**The substitution energy and distance to the site's neighbours of point defects in crystals that contain aluminium**

The following table presents calculated values of the substitution energy and distance to the site's neighbours for 12 point defects in crystals that contain aluminium. The calculations were performed in VASP with LDA.

```
crystal     crystal structure                      defect  substitution energy (eV)  mean distance to neighbours (Å)
AlCu3                   Fm-3m  Pt-doped, cell of 32 atoms                      −1.1                           2.5387
AlCu                     R-3m  Fe-doped, cell of 32 atoms                       0.0                           2.6155
Al2CoCu                  Cmmm  Au-doped, cell of 36 atoms                       0.1                           2.5168
Al4InSbAs4               Imm2  Ga-doped, cell of 30 atoms                       0.2                           2.5284
NbAl3                  I4/mmm  Hf-doped, cell of 36 atoms                       0.2                           2.8189
Al3Ga3Sb5P               P3m1  Zn-doped, cell of 36 atoms                       0.4                           2.5615
Al4CuPt                  I422  Sn-doped, cell of 24 atoms                       0.5                           3.0238
ScAlInN3                 P3m1  Sn-doped, cell of 24 atoms                       1.0                           2.2167
Al2CdS4                   I-4  Mg-doped, cell of 35 atoms                       1.6                           2.4110
Al2AsP                   P3m1  Cd-doped, cell of 36 atoms                       1.6                           2.5552
GaAlN2                   P3m1  Zn-doped, cell of 36 atoms                       2.6                           1.9811
TiAlRu2               Heusler  Cd-doped, cell of 32 atoms                       2.9                           2.6703
```

There is no evident relation in this table between the distance to the site's neighbours of a crystal and its substitution energy. With values of 2.5387 Å and 2.5552 Å, Pt-doped AlCu3 and Cd-doped Al2AsP are nearly alike in distance to the site's neighbours, whereas their substitution energy of −1.1 eV and 1.6 eV sets them clearly apart. Among these crystals, the substitution energy is highest for Cd-doped TiAlRu2 (2.9 eV) and lowest for Pt-doped AlCu3 (−1.1 eV).

Each defect is taken to be neutral, and its energy is calculated for the exchange of atoms with the pure elements.